For 12 crystals of four elements, band gaps were calculated with G0W0@PBEsol, using VASP. The results are tabulated below. These calculations start from structures relaxed with PBEsol. The mass column is derived from the formula alone.

| crystal | structure | band gap (eV) | mean atomic mass (u) |
|---|---|---|---|
| KLiSnN2 | P-4m2 | 1.3 | 38.6 |
| YScAlN3 | I4mm | 1.2 | 33.8 |
| VCu3Se2S2 | Cmm2 | 1.9 | 58.0 |
| Sr2BBrN2 | R-3m | 4.0 | 49.0 |
| Na3CaYSe4 | P-43m | 3.9 | 57.1 |
| Li2WSnO6 | P4/m | 3.7 | 41.2 |
| Zr2SiGeO8 | Pm | 4.3 | 34.3 |
| ScGa2InO6 | R3 | 4.4 | 39.5 |
| GaTlTeSe | Fmmm | 0.8 | 120.2 |
| Sr2ZrSnO6 | Pmm2 | 5.4 | 48.1 |
| BaSrHf2O6 | R3m | 5.3 | 67.8 |
| Li4YTaO6 | C2 | 6.0 | 32.8 |

Of all entries, Li4YTaO6 shows the largest band gap (6.0 eV) and GaTlTeSe the smallest (0.8 eV). The table gives no clear connection between mean atomic mass and band gap.